For 14 crystals that contain oxygen, the table shows band gaps. These are results of rSCAN calculations run in GPAW 26.7.0. The structures had been relaxed beforehand with PBEsol. The mean atomic mass comes from the formula, not from the calculations.

| crystal | structure | mean atomic mass (u) | band gap (eV) |
|---|---|---|---|
| LiAlO2 | P4_12_12 | 16.48 | 5.46 |
| KP2HO6 | R32 | 19.80 | 0.80 |
| Al2O3 | C2/m | 20.39 | 5.38 |
| Mg4Si2GeSnO12 | P1 | 26.84 | 3.51 |
| SrTiO3 | Amm2 | 36.70 | 2.34 |
| Li2TaNbO6 | Amm2 | 38.37 | 3.88 |
| Cd2SiGeO6 | R3 | 42.15 | 2.64 |
| CsAlO2 | Fd-3m | 47.97 | 5.36 |
| NaLiTa2O6 | R3 | 48.78 | 5.06 |
| Fe2BiAsO6 | R3 | 49.16 | 0.00 |
| Ru3WO8 | R-3 | 51.25 | 0.00 |
| TiRu2BiO6 | R3 | 55.50 | 0.00 |
| Ag2O | Pn-3m | 77.25 | 0.29 |
| Bi2TeO2 | I4/mmm | 115.51 | 0.20 |

Crystals with a larger band gap mostly have a lower mean atomic mass. One exception: CsAlO2 has a larger band gap than KP2HO6, 5.36 eV against 0.80 eV, but a higher mean atomic mass, 47.97 u against 19.80 u.